On the formation energy, volume per atom and minimum direct gap of crystals of space group P3m1

The table below lists the formation energy, volume per atom and minimum direct gap of 11 crystals of space group P3m1, which I calculated with SCAN in VASP. The mean atomic mass is taken from the formula, so it is not a calculated result like the rest of the table.

| crystal | formation energy (eV/atom) | volume per atom (Å³) | minimum direct gap (eV) | mean atomic mass (u) |
|---|---|---|---|---|
| ScGaSb2 | -0.2619 | 32.38 | 0.674 | 89.5 |
| GaBPN | -0.5062 | 11.75 | 0.767 | 31.4 |
| SrAlSiH | -0.5259 | 19.04 | 1.478 | 35.9 |
| Zn2TeS | -0.6284 | 23.74 | 0.661 | 72.6 |
| AlBPN | -0.9224 | 11.39 | 1.784 | 20.7 |
| MgCd2Se3 | -0.9405 | 27.84 | 1.447 | 81.0 |
| Mg2PCl | -1.2592 | 21.40 | 2.351 | 28.8 |
| Mg2TeS | -1.2643 | 27.59 | 2.080 | 52.1 |
| Ca2PI | -1.6104 | 32.81 | 2.568 | 59.5 |
| LaAlO3 | -3.0859 | 13.31 | 3.317 | 42.8 |
| LaYO3 | -3.8385 | 14.89 | 4.875 | 55.2 |

Of the crystals in the table, Ca2PI has the largest volume per atom (32.81 Å³) and AlBPN the smallest (11.39 Å³). Where the mean atomic mass is higher, the volume per atom is mostly larger as well. Compare LaAlO3 and Mg2PCl. The mean atomic mass is 42.8 u for LaAlO3 and 28.8 u for Mg2PCl, the volume per atom 13.31 Å³ and 21.40 Å³. Here the crystal with the higher mean atomic mass has the smaller volume per atom, contrary to the trend.